We report the surface energy and mean nearest-neighbour distance of 12 films that contain lanthanum. Each value was calculated with PET-OMat-S, as implemented in UPET 0.3.1.

```
crystal           crystal structure    film  surface energy (J/m²)  mean nearest-neighbour distance (Å)
LaClO(101)                   P4/nmm  14.2 Å                  0.727                                 2.57
LaNiSi(100)                  I4_1md   8.4 Å                  1.107                                 2.53
LaPtGe(110)                  I4_1md   7.6 Å                  0.914                                 2.67
LaIrSi3(100)                   I4mm   4.3 Å                  1.243                                 2.54
LaFeSi(100)                  P4/nmm   4.0 Å                  1.207                                 2.41
La2ZnAu(110)                 P4/mmm  10.7 Å                  0.643                                 3.12
LaRu3SiSb(11-20)              P-6m2  11.5 Å                  1.367                                 2.61
LaSbTe(100)                  P4/nmm   6.5 Å                  0.821                                 3.15
LaSi2(100)                 I4_1/amd   6.5 Å                  0.954                                 2.61
LaNiBi(110)            half-Heusler  11.7 Å                  0.805                                 2.73
La2Co3(110)                    Cmce   8.5 Å                  0.927                                 2.46
LaI(11-20)                NiAs type   6.0 Å                  0.481                                 3.28
```

Crystals with a larger mean nearest-neighbour distance tend to have a lower surface energy. Compared with La2Co3(110), LaRu3SiSb(11-20) has a larger mean nearest-neighbour distance (2.61 Å against 2.46 Å) but a higher surface energy (1.367 J/m² against 0.927 J/m²), contrary to the trend. Of the crystals in the table, LaI(11-20) has the largest mean nearest-neighbour distance (3.28 Å) and LaFeSi(100) the smallest mean nearest-neighbour distance (2.41 Å).